### Band gap and effective electron mass across crystals that contain calcium

Each row is one of 6 crystals that contain calcium. The columns give band gap and effective electron mass. Every value was calculated with r2SCAN, using the unnamed plane-wave code. The structures were relaxed beforehand with PBE.

| crystal | structure | band gap (eV) | electron mass (mₑ) |
|---|---|---|---|
| CaMnS2 | I4_1/amd | 1.71 | 0.582 |
| Ca2In2O5 | Ima2 | 1.43 | 0.346 |
| NaCa2LaTi4O12 | P-42m | 2.26 | 0.722 |
| CaMnSe2 | I4_1/amd | 1.70 | 0.560 |
| SrCaNCl | R3m | 2.47 | 0.584 |
| CaMnO2 | I4_1/amd | 2.34 | 0.954 |

For effective electron mass, CaMnO2 leads with 0.954 mₑ. Ca2In2O5 comes last with 0.346 mₑ. The trend is positive. A larger effective electron mass usually comes with a larger band gap. The trend fails for NaCa2LaTi4O12 and SrCaNCl. By effective electron mass, NaCa2LaTi4O12 is ahead: 0.722 mₑ against 0.584 mₑ. By band gap, the result is smaller for NaCa2LaTi4O12: 2.26 eV against 2.47 eV. One element steps down its group in the series CaMnO2 0.954 mₑ, CaMnS2 0.582 mₑ, CaMnSe2 0.560 mₑ. Each step lowers the effective electron mass.